### Band gap, lattice parameter c and formation energy of crystals of space group Cm that contain iodine

This page collects band gap, lattice parameter c and formation energy for 10 crystals of space group Cm that contain iodine. All values come from LDA calculations in CP2K. The calculations do not establish that each crystal can be made, and a few of them exist only on paper.

```
crystal       band gap (eV)   c (Å)  formation energy (eV/atom)
Mg4I5Br3              3.442  6.4624                     -1.5419
CdSnI3Br              1.587  7.4154                     -0.9248
AlCuI3Br              0.427  6.9210                     -0.8525
Mn2BiSbSe4I2          0.412  9.7663                     -0.4342
ScCuI3Br              0.282  6.9526                     -1.3125
Cd2Si2Sb3I3           0.000  6.8515                     -0.1740
GaCuI3Br              0.000  6.8634                     -0.6821
InCuI3Br              0.000  7.0665                     -0.7488
Ti2As3P2I3            0.000  6.6492                     -0.4162
Cd2Si2P3I3            0.000  6.4401                     -0.2022
```

Crystals with a larger band gap mostly have a lower formation energy. The tendency does not hold for AlCuI3Br and ScCuI3Br. With 0.427 eV against 0.282 eV, AlCuI3Br has the larger band gap, yet its formation energy (-0.8525 eV/atom) is higher than that of ScCuI3Br (-1.3125 eV/atom). The tendency also fails for Mn2BiSbSe4I2 and InCuI3Br. Mn2BiSbSe4I2 reaches a larger band gap than InCuI3Br, 0.412 eV against 0.000 eV, and still ends up with a higher formation energy: -0.4342 eV/atom compared with -0.7488 eV/atom.